**How crystals that contain cadmium compare in density and volume per atom**

Using UPET and PET-OMAD-S, we calculated the density and volume per atom for 14 crystals that contain cadmium, and the table shows the results. The mean atomic mass is simply worked out from the formula, not calculated like the other properties.

| crystal | structure | density (g/cm³) | volume per atom (Å³) | mean atomic mass (u) |
|---|---|---|---|---|
| Cd4Te3S | Pm | 5.671 | 31.64 | 108 |
| CdTe | P6_222 | 6.556 | 30.39 | 120 |
| Zn5CdTe6 | P31m | 5.753 | 28.98 | 100 |
| CdSnTe2 | P4/mmm | 7.030 | 28.72 | 122 |
| ZnCd2Te2S | Cm | 5.579 | 28.65 | 96 |
| Zn2CdHgSe4 | P3m1 | 6.224 | 25.33 | 95 |
| Zn2CdHgP2BrCl | Cm | 5.129 | 25.14 | 78 |
| ZnCd2S3 | I-4m2 | 4.696 | 22.77 | 64 |
| Zr2CdHgS6 | R32 | 5.201 | 21.96 | 69 |
| MgAl3InCdS8 | R3m | 3.527 | 19.80 | 42 |
| MgZnCd2O4 | Cm | 5.647 | 13.91 | 47 |
| V6CdGe | Pm-3 | 7.401 | 13.76 | 61 |
| Cd2Sb2O7 | Fd-3m | 7.000 | 12.51 | 53 |
| Mg3Cd2O5 | Immm | 5.765 | 10.88 | 38 |

A larger volume per atom mostly comes with a higher mean atomic mass. Cd4Te3S and CdSnTe2 go against this trend. Cd4Te3S has the larger volume per atom (31.64 Å³ against 28.72 Å³), yet its mean atomic mass is lower, at 108 u against 122 u. Of all the crystals here, Cd4Te3S has the largest volume per atom (31.64 Å³) and Mg3Cd2O5 the smallest (10.88 Å³).